## Table of minimum optical phonon frequency, density and maximum zone-centre phonon frequency without LO shift for crystals of space group I4mm

For 8 crystals of space group I4mm I calculated the minimum optical phonon frequency, density and maximum zone-centre phonon frequency without LO shift with SevenNet-l3i5+D3(BJ), using SevenNet, and collected the results below.

```
crystal      min. optical phonon at Γ (cm⁻¹)  density (g/cm³)  max. phonon at Γ, no LO shift (cm⁻¹)
Sr2Ca2BiSbO                               55              5.2                                 288.3
ZnSn3O4                                   77              5.8                                 530.2
LaScCdO4                                -175              5.8                                 656.9
CaLaScO4                                -187              4.6                                 699.3
Sr3HfTiO7                               -152              6.0                                 688.3
TaSbO5                                  -141              4.9                                 997.7
ZnSnO2                                   130              5.5                                 464.5
LaScZnO4                                -193              5.9                                 695.7
```

Density and maximum zone-centre phonon frequency without LO shift show no clear connection in this set of crystals. Splitting the table: 3 crystals contain zinc, and their mean density is 5.7 g/cm³, against 5.3 g/cm³ for the remaining ones.

Reading the table: any negative frequency is really an imaginary frequency, and it tells us the structure isn't stable in this arrangement. These results don't show whether each crystal can be made. Some have only been described on paper.